Calculations with PBE, performed in FLEUR MaX-R8.1, provide the maximum atomic spin moment and density of states near the Fermi level of the 10 point defects in crystals that contain iron tabulated below. Prior to these calculations, the structures had been relaxed with PBEsol.

| crystal | crystal structure | defect | max. spin moment of an atom (μB) | DOS within 0.4 eV of the Fermi level (states/eV per atom) |
|---|---|---|---|---|
| LaFeNi4 | P-6m2 | 12.5% Co | 2.54 | 1.127 |
| FePd | R-3m | 25% Ni | 2.85 | 0.934 |
| MnFe2Ni9 | P4/mmm | 11.1% Co | 3.11 | 0.822 |
| BaFe2PbO6 | P4/mmm | 16.7% F | 2.83 | 0.309 |
| Fe2Ni | I4/mmm | 25% Co | 2.66 | 0.849 |
| MnFe2Ni6Pt3 | Pmm2 | 16.7% Li | 3.43 | 0.778 |
| Ba2NbFeO6 | P4/mmm | 16.7% N | 2.82 | 0.289 |
| FeB4 | Pnnm | 12.5% P | 0.60 | 0.372 |
| AlFe2B2 | Cmmm | 25% C | 1.30 | 0.451 |
| Mn3Fe3Si2 | P-6m2 | 25% Ga | 1.54 | 1.028 |

Within this set, the maximum atomic spin moment shows no evident dependence on the density of states near the Fermi level.